We calculated the surface energy and mean nearest-neighbour distance of 14 films with (001) faces with PET-MAD-S 1.6 in UPET. The results are collected in the table.

```
crystal           crystal structure    film  surface energy (J/m²)  mean nearest-neighbour distance (Å)
ZrHf2MoPb2(001)                Immm  15.1 Å                  0.743                               2.9575
IrW(001)                       Pmma  14.6 Å                  2.769                               2.7060
PbCO3(001)                     Pnma  12.8 Å                  0.344                               1.5348
CdSnO3(001)                    Pnma   8.3 Å                  1.369                               2.0857
ZrVP(001)                      Pnma   3.9 Å                  2.351                               2.4851
MgCuAs(001)                  P4/nmm  18.7 Å                  0.721                               2.6007
SnF2(001)                  P4_12_12   8.2 Å                  0.093                               2.0723
Ta2Nb2Mo2C3(001)               C2/m   7.0 Å                  2.444                               2.1177
WGe2(001)                    I4/mmm  12.3 Å                  1.331                               2.6460
Ru2SiGe(001)                   P2_1   9.7 Å                  2.348                               2.3948
BiVO4(001)                   I4_1/a  11.6 Å                  0.419                               1.8175
RbBr(001)                 rock salt   6.8 Å                  0.127                               3.4039
YWN3(001)                      C2/c   8.7 Å                  1.815                               1.9231
Pd2SiGe(001)                   P2_1   5.4 Å                  0.816                               2.3935
```

Among these crystals, the surface energy is highest for IrW(001), at 2.769 J/m², and lowest for SnF2(001), at 0.093 J/m². Within this set, knowing the mean nearest-neighbour distance of a crystal says little about its surface energy.

Although the mean nearest-neighbour distance of CdSnO3(001) (2.0857 Å) is close to that of SnF2(001) (2.0723 Å), their surface energy differs clearly: 1.369 J/m² against 0.093 J/m². A mean surface energy of 1.972 J/m² is found for the 3 crystals that contain tungsten, against 1.070 J/m² for the remaining ones.